The values in the table below are the density, mean nearest-neighbour distance and minimum direct gap of 8 crystals of two elements, calculated with PBEsol+D3(BJ) using GPAW. The mean atomic mass follows from the formula of each crystal and is not one of the calculated results.

| crystal | structure | mean atomic mass (u) | density (g/cm³) | mean nearest-neighbour distance (Å) | minimum direct gap (eV) |
|---|---|---|---|---|---|
| GeO2 | P3_121 | 34.88 | 4.39 | 1.77 | 3.255 |
| SrF2 | fluorite | 41.87 | 4.45 | 2.48 | 7.079 |
| B6Bi | R-3m | 39.12 | 6.25 | 1.81 | 1.196 |
| B6P | R-3m | 13.69 | 2.67 | 1.75 | 2.420 |
| Lu2O3 | R3m | 79.59 | 9.57 | 2.14 | 2.582 |
| Ga2O3 | R-3c | 37.49 | 6.31 | 1.95 | 2.796 |
| B6As | R-3m | 19.97 | 3.68 | 1.77 | 2.661 |
| NaC | I4_1/acd | 17.50 | 1.73 | 1.90 | 3.366 |

The mean atomic mass and the mean nearest-neighbour distance broadly go together here, so that a higher mean atomic mass usually comes with a larger mean nearest-neighbour distance. An example that does not follow the pattern is GeO2, whose mean atomic mass of 34.88 u exceeds the 17.50 u of NaC, while the mean nearest-neighbour distance of GeO2 (1.77 Å) is smaller than that of NaC (1.90 Å). Of all the crystals in the table, SrF2 has the largest mean nearest-neighbour distance, at 2.48 Å, while B6P has the smallest, at 1.75 Å.